Using MACE 0.3.16 with MACE-MPA-0, the Young's modulus and elastic constant C13 were calculated for 12 crystals that contain aluminium. The table below shows what came out.

```
crystal             Young's modulus (GPa)  C13 (GPa)
AlInS3 (R-3c)                        65.5         40
ScAl2GaSe6 (R3)                      67.1         42
Cr2AlGe (P6_3/mmc)                   77.4         43
MnAl9HgMo (P-6m2)                    39.9         44
AlGa4As4P (I-4m2)                    94.7         56
AlIn5P6 (P-4m2)                      81.2         60
AlGaAg2O4 (P-3m1)                   162.6         67
VAlC2 (P3m1)                        152.4         81
ScAlGa2O6 (P-6m2)                   153.2         83
AlGa2N3 (P-3m1)                     318.2         86
LuAl3O6 (R3)                        258.2         98
TiAlCo (I4mm)                       139.9        112
```

In this table, a higher elastic constant C13 mostly comes with a higher Young's modulus. We should read this as a tendency, since not every pair of crystals follows it. TiAlCo does not follow this pattern. Its elastic constant C13 of 112 GPa is higher than the 67 GPa of AlGaAg2O4, yet its Young's modulus, 139.9 GPa, is lower than that of AlGaAg2O4 (162.6 GPa). Let us look at one more case that does not follow the pattern. For MnAl9HgMo the elastic constant C13 is 44 GPa and for ScAl2GaSe6 it is 42 GPa, so MnAl9HgMo has the higher elastic constant C13. Even so, its Young's modulus of 39.9 GPa is lower than the value of 67.1 GPa for ScAl2GaSe6. Calculations of this kind do not tell us whether all of these crystals can actually be made. Some of them exist only on paper.